Computed change in volume per atom and distance to the site's neighbours for point defects in crystals that contain cadmium

This entry gives the calculated change in volume per atom and distance to the site's neighbours for 12 point defects in crystals that contain cadmium, obtained with PBEsol in GPAW.

| crystal | crystal structure | defect | change in volume (%) | mean distance to neighbours (Å) |
|---|---|---|---|---|
| CdCu2GeSe4 | I-42m | 25% As | −0.740 | 2.42 |
| CdCu2SnTe4 | I-42m | Mg-doped, cell of 32 atoms | 2.525 | 2.77 |
| In2CdS4 | Ama2 | Ge-doped, cell of 28 atoms | −0.283 | 2.39 |
| Cd3GeS4 | R3m | In-doped, cell of 32 atoms | 0.287 | 2.66 |
| Cd5Se4S | R3m | Sb-doped, cell of 30 atoms | 1.680 | 2.82 |
| ZnCdSeS | R3m | 25% Br | 4.760 | 2.75 |
| Cd4SeS3 | P-43m | Li-doped, cell of 32 atoms | −1.430 | 2.44 |
| ZnCdTe2 | P-4m2 | 12.5% Bi | 0.657 | 2.73 |
| ZnCd2Se3 | P3m1 | Al-doped, cell of 36 atoms | 1.213 | 2.47 |
| CdAs2 | I4_122 | 25% Bi | 6.509 | 2.86 |
| CdO | rock salt | 12.5% Cr | −2.361 | 2.08 |
| Cd4TeSeS2 | P3m1 | Ga-doped, cell of 32 atoms | −0.197 | 2.47 |

A larger distance to the site's neighbours generally goes along with a larger change in volume per atom in this table, although the trend is not strict. Against the trend, the change in volume per atom of Sb-doped Cd5Se4S is smaller than that of ZnCdSeS with 25% Br, 1.680 % against 4.760 %, although its distance to the site's neighbours is larger, 2.82 Å against 2.75 Å. CdAs2 with 25% Bi shows the largest change in volume per atom in the table, at 6.509 %, while CdO with 12.5% Cr shows the smallest change in volume per atom, at −2.361 %.